A table of band gap, volume per atom and density for crystals of space group Cmcm that contain chlorine

Listed in the table are the band gap, volume per atom and density of 17 crystals of space group Cmcm that contain chlorine, computed with PBEsol using the Quantum ESPRESSO 7.5 code.

| crystal | band gap (eV) | volume per atom (Å³) | density (g/cm³) |
|---|---|---|---|
| NaICl2O2 | 2.891 | 21.5 | 3.261 |
| LiClO4 | 5.965 | 12.2 | 2.422 |
| CsSrCl3 | 5.313 | 33.2 | 3.270 |
| CsCu2Cl3 | 1.954 | 24.9 | 4.080 |
| InCl | 0.717 | 27.4 | 4.550 |
| PbBiClO2 | 1.903 | 19.2 | 8.364 |
| CsLi2Cl3 | 5.462 | 26.0 | 2.698 |
| RbClO4 | 5.634 | 19.8 | 2.590 |
| NaClO4 | 5.673 | 13.7 | 2.476 |
| CdBiClO2 | 1.522 | 17.8 | 7.246 |
| CsAg2Cl3 | 2.330 | 29.6 | 4.256 |
| TlCl | 2.131 | 28.9 | 6.892 |
| NaBCl4 | 5.437 | 24.3 | 2.002 |
| SrBiClO2 | 3.301 | 19.6 | 6.171 |
| BaBiClO2 | 3.209 | 21.6 | 6.375 |
| CsAu2Cl3 | 1.635 | 29.0 | 6.047 |
| AgBiSCl2 | 1.029 | 23.3 | 5.993 |

A larger band gap and a lower density tend to go together in these crystals, even if not every crystal fits the pattern. TlCl and InCl are an example that does not fit. Although the band gap of TlCl is larger (2.131 eV, versus 0.717 eV for InCl), its density is higher (6.892 g/cm³, versus 4.550 g/cm³). Averaged over the 3 crystals that contain sodium, the band gap is 4.667 eV. For the remaining crystals the average is 3.007 eV. Compare CsCu2Cl3 1.954 eV, CsAg2Cl3 2.330 eV, CsAu2Cl3 1.635 eV. These crystals differ in one element only, taken from successive periods of the same group, yet the band gap does not move steadily one way. LiClO4 stands out with the largest band gap in the table (5.965 eV), while the smallest band gap belongs to InCl (0.717 eV).